Table: maximum gap near the Fermi level and change in volume per atom of point defects in crystals that contain oxygen

Entries: 13 point defects in crystals that contain oxygen. Columns: maximum gap near the Fermi level and change in volume per atom, as calculated with r2SCAN+rVV10 in the unnamed plane-wave code.

| crystal | crystal structure | defect | max. gap near the Fermi level (eV) | change in volume (%) |
|---|---|---|---|---|
| WO3 | P6/mmm | 11.1% Ag | 0.272 | 0.028 |
| Ca2VO3 | C2/m | Zr-doped, cell of 48 atoms | 0.386 | 1.051 |
| GaInO3 | P6_3/mmc | 25% Pb | 0.682 | 3.143 |
| AlAgO2 | P6_3/mmc | Pb-doped, cell of 32 atoms | 0.692 | 1.903 |
| LiNbO3 | R3c | Pd-doped, cell of 70 atoms | 1.035 | 1.344 |
| Ta2O5 | Pmmn | 12.5% Cr | 1.073 | -2.097 |
| ZnGaNO | Pca2_1 | As-doped, cell of 32 atoms | 1.321 | 4.583 |
| BiFeO3 | R3c | Te-doped, cell of 30 atoms | 1.545 | 1.021 |
| Ti3PbO7 | P2_1/m | Sn-doped, cell of 44 atoms | 1.682 | -0.394 |
| PbO | Pbcm | Sb-doped, cell of 32 atoms | 2.289 | -1.747 |
| Ca2SnO4 | Pbam | Pb-doped, cell of 28 atoms | 2.833 | 1.444 |
| Ga2O3 | Ia-3 | H-doped, cell of 40 atoms | 3.323 | 1.533 |
| K3TaO8 | I-42m | Rb-doped, cell of 24 atoms | 3.959 | 1.783 |

Across these entries the change in volume per atom and the maximum gap near the Fermi level vary without a clear pattern between them. The maximum gap near the Fermi level spans 0.272 eV (WO3 with 11.1% Ag) to 3.959 eV (Rb-doped K3TaO8).